Table of density and volume per atom: crystals of two elements

The following 9 crystals of two elements were calculated with PBE in VASP 6.6.1, and the table reports their density and volume per atom. PBE usually gives volumes slightly larger than measured ones, and so densities that are slightly too low.

| crystal | structure | density (g/cm³) | volume per atom (Å³) |
|---|---|---|---|
| LiAg | CsCl type | 5.96 | 15.987 |
| Fe7Pd | Im-3m | 8.37 | 12.332 |
| GaPt | P4/mmm | 14.26 | 15.413 |
| IrRu2 | I4/mcm | 14.35 | 15.214 |
| Al12W | Im-3 | 3.86 | 16.801 |
| CaS | zinc blende | 1.91 | 31.372 |
| Y2O3 | P6/mmm | 4.00 | 18.731 |
| BSb | I4/mmm | 6.98 | 15.770 |
| Ga7Te10 | R32 | 5.14 | 33.509 |

The volumes per atom range from 12.332 Å³ for Fe7Pd to 33.509 Å³ for Ga7Te10. In general, the volume per atom falls as the density rises, though not in every case. The trend does not hold for Ga7Te10 and Al12W. Although the density of Ga7Te10 is higher (5.14 g/cm³ compared with 3.86 g/cm³), its volume per atom of 33.509 Å³ is larger than the 16.801 Å³ of Al12W. The atoms of Ga7Te10 are on average heavier than those of Al12W (104 u against 39 u). This outweighs the larger volume per atom of Ga7Te10 and makes it the denser crystal, since density is the mean atomic mass divided by the volume per atom.